### Densities of states near the Fermi level of crystals that contain sulfur, calculated values

For 9 crystals that contain sulfur, the densities of states near the Fermi level were computed with rSCAN in GPAW 26.7.0. The table shows them. Structure relaxation was done earlier, with PBE+D3(BJ). The mean atomic mass is not an output of the calculations but is fixed by the formula.

```
crystal,structure,mean atomic mass (u),DOS within 0.2 eV of the Fermi level (states/eV per atom)
Ti2Se3S,P3m1,60.8,0.2
ReTeS,P-6m2,115.3,0.8
Re2TeS3,P3m1,99.4,0.6
Ta2PdS6,C2/m,73.4,0.1
TaS2,P6_3/mmc,81.7,0.7
NbS2,P6_3/mmc,52.3,0.8
TiSeS,P6_3mc,53.0,0.2
PtTeS,P-6m2,118.2,0.5
HfTeS,P3m1,112.7,0.2
```

I see no clear link between the density of states near the Fermi level and the mean atomic mass here.